## Results for crystals that contain potassium: effective electron mass, effective hole mass and band gap

This page gives calculated effective electron mass, effective hole mass and band gap for 12 crystals that contain potassium. The calculations were done in VASP 6.6.1 at the LAK level. We relaxed the structures with r2SCAN first and then ran the calculations on them. The mean atomic mass is not a calculated result. It follows directly from the formula.

```
crystal      structure  electron mass (mₑ)  hole mass (mₑ)  mean atomic mass (u)  band gap (eV)
K2Na2H4SeS3         Cm               0.381             1.0                    25          3.610
CsK3P2O6F2      Pmn2_1               0.504             4.0                    32          4.887
K2ScAuCl6        Fm-3m               0.522             0.9                    53          2.460
KLaZr2O6         I-42m               3.764             1.4                    46          4.355
K2AgSbBr6        Fm-3m               0.290             0.3                    79          1.262
K3MoI6           Fm-3m               0.576             2.2                    97          2.265
KYS2              R-3m               0.585             0.6                    48          2.974
KTl2Bi3S6         C2/m               0.262             0.6                   106          1.466
K3I2Cl           P-3m1               0.391             1.2                    68          4.262
K2AuSbCl6        Fm-3m               0.281             0.3                    61          0.565
K4AgAuBi2         C2/m               0.225             1.3                   110          1.129
KHf2BiS6        P4/mmm               0.367             0.7                    80          0.657
```

On the whole, the band gap and the effective electron mass go up together: a larger band gap tends to come with a larger effective electron mass. K2Na2H4SeS3 and K3MoI6 go the other way. Although the band gap of K2Na2H4SeS3 (3.610 eV) is larger than that of K3MoI6 (2.265 eV), the effective electron mass of K2Na2H4SeS3 (0.381 mₑ) is smaller than that of K3MoI6 (0.576 mₑ). CsK3P2O6F2 comes out with the largest band gap, at 4.887 eV, while K2AuSbCl6 has the smallest band gap, at 0.565 eV.